For 20 crystals that contain boron we compute the mean nearest-neighbour distance, density and formation energy with PBEsol, using VASP 6.6.1, and collect the results in the table below.

| crystal | structure | mean nearest-neighbour distance (Å) | density (g/cm³) | formation energy (eV/atom) |
|---|---|---|---|---|
| Al4BSb5 | Imm2 | 2.52 | 4.5 | 0.065 |
| GaInBSb3 | P3m1 | 2.50 | 5.8 | 0.270 |
| GaBSb2 | P-4m2 | 2.40 | 5.9 | 0.274 |
| LaScB2Te6 | R-3 | 2.34 | 5.2 | -0.334 |
| La2Pt3Ru3B4 | P6/mmm | 2.30 | 12.2 | -0.524 |
| GaIn2BP4 | Pm | 2.21 | 4.5 | -0.094 |
| AlIn2B2P5 | R3m | 2.17 | 3.9 | 0.022 |
| ZrCo3B2 | P6/mmm | 2.17 | 8.0 | -0.643 |
| InB2SbP2 | P3m1 | 2.15 | 4.9 | 0.237 |
| Ti6BC3 | Amm2 | 2.15 | 5.2 | -0.597 |
| FeCo2B | Pnma | 2.03 | 8.4 | -0.251 |
| ZnInB4 | Pmmm | 2.02 | 6.2 | 0.437 |
| TaNb2B6 | R-3m | 2.00 | 8.8 | -0.765 |
| Mn2AlB2 | Cmmm | 1.99 | 6.0 | -0.537 |
| Cr2WB3 | Cmcm | 1.98 | 9.9 | -0.506 |
| Sc2GaBN4 | Pm | 1.79 | 4.5 | -1.163 |
| ScGaBN3 | Cm | 1.73 | 4.6 | -0.904 |
| Zn2AgBO4 | I-42m | 1.72 | 6.3 | -1.527 |
| BSbO4 | I4_1/amd | 1.58 | 6.0 | -1.789 |
| YSc2B3N6 | C2 | 1.55 | 3.2 | -1.103 |

For the formation energy, ZnInB4 marks the upper end of the table at 0.437 eV/atom, and BSbO4 marks the lower end at -1.789 eV/atom. On the whole, the formation energy grows with the mean nearest-neighbour distance, although the trend admits exceptions. Compare LaScB2Te6 with ZnInB4. The mean nearest-neighbour distance of LaScB2Te6 is larger (2.34 Å against 2.02 Å), while its formation energy is lower (-0.334 eV/atom against 0.437 eV/atom). For the 5 crystals that contain indium, the formation energy averages 0.174 eV/atom. The remaining crystals average -0.687 eV/atom.